# Computed maximum atomic spin moment and maximum gap near the Fermi level across point defects in crystals that contain cadmium

This table gathers calculated values of maximum atomic spin moment and maximum gap near the Fermi level for 15 point defects in crystals that contain cadmium. The calculations used HSE06 and were run in the unnamed plane-wave code. Before the calculations, the structures were relaxed using r2SCAN.

| crystal | crystal structure | defect | max. spin moment of an atom (μB) | max. gap near the Fermi level (eV) |
|---|---|---|---|---|
| CrAl3Cd2S8 | R-3m | S vacancy (next to 3 Al and 1 Cd), cell of 27 atoms | 2.876 | 1.310 |
| CdTe | P3_121 | Mn-doped, cell of 24 atoms | 4.643 | 0.886 |
| Mg2ZnCd2S5 | Imm2 | As-doped, cell of 30 atoms | 0.389 | 1.292 |
| CdSnO3 | R-3 | Bi-doped, cell of 40 atoms | 0.161 | 1.205 |
| Cd5HgSe5S | R3 | Sb-doped, cell of 48 atoms | 0.312 | 0.737 |
| CdSe | wurtzite | far pair of Sn dopants, cell of 36 atoms | 0.467 | 0.362 |
| CdAg2SiS4 | Pmn2_1 | Ga-doped, cell of 32 atoms | 0.254 | 1.102 |
| CdSiAs2 | I-42d | Au-doped, cell of 40 atoms | 0.158 | 0.823 |
| ZnCd5Se2S4 | Cm | Cd vacancy (site 2 of 5), cell of 23 atoms | 0.409 | 1.295 |
| AlCd2AgTe4 | Amm2 | 25% Fe | 3.542 | 1.104 |
| Mg2Cd3Se5 | I-4m2 | Bi-doped, cell of 50 atoms | 0.307 | 1.124 |
| CdCuAgSiTe4 | I-4 | Bi-doped, cell of 40 atoms | 0.100 | 0.661 |
| MnCdSe2 | Cm | S-doped, cell of 32 atoms | 4.399 | 2.064 |
| In2CdO4 | spinel | 6.25% Mg | 0.122 | 2.193 |
| MgCd5S6 | P3m1 | Cd vacancy (site 3 of 5), cell of 47 atoms | 0.405 | 1.918 |

Among these crystals, Mn-doped CdTe has the largest maximum atomic spin moment (4.643 μB) and Bi-doped CdCuAgSiTe4 the smallest (0.100 μB). The maximum gap near the Fermi level does not follow the maximum atomic spin moment in any obvious way here. The mean maximum atomic spin moment comes to 2.762 μB across the 3 crystals that contain tellurium, and to 0.855 μB across the others.